## Table of volume per atom and formation energy for crystals of space group C2/m

I used SIESTA 5.4.2 with vdW-DF-C09 to calculate the volume per atom and formation energy of 10 crystals of space group C2/m. The table collects the results.

| crystal | volume per atom (Å³) | formation energy (eV/atom) |
|---|---|---|
| NbV2RuO8 | 10.267 | −2.496 |
| Ni2Cu5 | 10.994 | 0.022 |
| Ga4Ni3 | 14.278 | −0.255 |
| HgMo4Pb | 17.344 | 0.365 |
| NbMoS4 | 18.061 | −1.266 |
| FePS3 | 18.395 | −0.362 |
| TiPtSe2S2 | 19.927 | −0.862 |
| HfPtSe2S2 | 21.125 | −0.980 |
| ZrPtSe2S2 | 21.131 | −0.977 |
| BiSbTe3 | 33.381 | −0.184 |

No crystal here has a formation energy above that of HgMo4Pb (0.365 eV/atom) or below that of NbV2RuO8 (−2.496 eV/atom). There is no clear tendency linking the volume per atom with the formation energy among these crystals. One element changes down its group in TiPtSe2S2 −0.862 eV/atom, ZrPtSe2S2 −0.977 eV/atom, HfPtSe2S2 −0.980 eV/atom, and each time the formation energy goes down.